For 8 crystals of three elements, the band gaps listed here were obtained from calculations with r2SCAN+rVV10, carried out in VASP. The crystal structures had previously been relaxed with PBE+D3(BJ), and these calculations were made on the relaxed structures. It should be understood that the mean atomic mass follows from the formula and is not a calculated result.

```
crystal   structure  band gap (eV)  mean atomic mass (u)
GaBP2           R3m          0.542                 35.62
CuIO4         I-42m          0.000                 42.41
As2P5Br3         Cm          0.000                 54.44
GaInS2        P-6m2          1.438                 62.17
ReMo2S6        P3m1          0.000                 63.39
TiSnSe4      P2_1/m          0.153                 80.41
PtTeS         P-6m2          0.000                118.25
W2TeSe3      P2_1/m          0.780                122.03
```

Comparison of the band gap with the mean atomic mass reveals no consistent tendency in either direction.